### Calculated mean nearest-neighbour distance, electron affinity, minimum direct gap and surface energy of films with (11-20) faces that contain sulfur

For 11 films with (11-20) faces that contain sulfur, the mean nearest-neighbour distance, electron affinity, minimum direct gap and surface energy listed here were calculated with PBE, using GPAW 26.7.0.

```
crystal           crystal structure   film  mean nearest-neighbour distance (Å)  electron affinity (eV)  minimum direct gap (eV)  surface energy (J/m²)
BaPbSeS(11-20)                  R3m  9.0 Å                                2.845                    2.17                      2.1                   0.36
KYS2(11-20)                    R-3m  8.1 Å                                2.764                    2.18                      2.5                   0.62
Y2Se2S(11-20)                 P-6m2  6.6 Å                                2.679                    3.38                      0.3                   0.66
BaAg2S2(11-20)                P-3m1  6.6 Å                                2.658                    2.86                      1.2                   0.39
CdHg2Te2S(11-20)               P3m1  4.5 Å                                2.646                    3.79                      1.6                   0.09
Cd2SeS(11-20)                  R-3m  4.0 Å                                2.531                    4.30                      1.1                   0.31
NaLiAl2S4(11-20)               P3m1  3.8 Å                                2.406                    2.98                      3.1                   0.01
ZnCd2S3(11-20)                 P3m1  4.1 Å                                2.374                    3.81                      2.3                   0.26
InCuSeS(11-20)                  R3m  8.0 Å                                2.373                    4.43                      0.4                   0.27
ZnS(11-20)                   P6_3mc  5.8 Å                                2.294                    3.57                      2.6                   0.43
LiAlS2(11-20)                   R3m  5.7 Å                                2.227                    4.06                      2.1                   0.38
```

Across the table, the mean nearest-neighbour distance is largest for BaPbSeS(11-20) (2.845 Å) and smallest for LiAlS2(11-20) (2.227 Å). Crystals with a larger mean nearest-neighbour distance mostly have a smaller electron affinity. An exception appears with Cd2SeS(11-20) and ZnS(11-20). Although Cd2SeS(11-20) has the larger mean nearest-neighbour distance (2.531 Å against 2.294 Å), its electron affinity of 4.30 eV is larger than the 3.57 eV of ZnS(11-20). In the comparison of CdHg2Te2S(11-20) with NaLiAl2S4(11-20), the tendency is also broken. Here CdHg2Te2S(11-20) shows the larger mean nearest-neighbour distance, 2.646 Å as opposed to 2.406 Å, but an electron affinity of 3.79 eV that is larger than the 2.98 eV of NaLiAl2S4(11-20).